**Computed mean nearest-neighbour distance and elastic constant C11 across crystals that contain calcium**

For this screening we calculated the mean nearest-neighbour distance and elastic constant C11 of 16 crystals that contain calcium using MACE-MPA-0 as implemented in MACE 0.3.16, and the results are collected in the table. The mean atomic mass in the table is not a calculated result but follows directly from each formula.

| crystal | mean atomic mass (u) | mean nearest-neighbour distance (Å) | C11 (GPa) |
|---|---|---|---|
| Ca2SbPO6 (Fm-3m) | 33 | 1.996 | 223.35 |
| CaY2CrO6 (R-3) | 37 | 2.045 | 230.31 |
| Ca2Zn3O5 (R3m) | 36 | 2.050 | 138.88 |
| SrCaVO4 (I4mm) | 35 | 2.078 | 177.05 |
| Ca2Cr2O5 (P4/mmm) | 29 | 2.088 | 226.39 |
| CaPt6PbO8 (Pm-3) | 97 | 2.139 | 254.08 |
| SrCaTa2O6 (P4/mmm) | 59 | 2.182 | 362.57 |
| BaCaTa2O6 (P4/mmm) | 64 | 2.191 | 330.33 |
| CaRuSO2 (P4/mmm) | 41 | 2.233 | 245.93 |
| Ca2ZnCl2O2 (I4/mmm) | 35 | 2.350 | 135.36 |
| Ca8Sb4H2O (I4/mmm) | 55 | 2.616 | 87.42 |
| Ca2CdHgS4 (P3m1) | 65 | 2.637 | 55.63 |
| Ca4Te3Se (P-4m2) | 78 | 2.992 | 20.42 |
| BaCa2PbS (P4/mmm) | 91 | 3.012 | 60.88 |
| Ca4BiAs (I4mm) | 74 | 3.137 | 57.05 |
| CaLiPb2 (F-43m) | 115 | 3.352 | 26.72 |

Crystals with a higher elastic constant C11 mostly have a smaller mean nearest-neighbour distance, though the trend is not strict. Compare SrCaTa2O6 with Ca2SbPO6: the elastic constant C11 is higher for SrCaTa2O6 (362.57 GPa against 223.35 GPa), while the mean nearest-neighbour distance is larger (2.182 Å against 1.996 Å).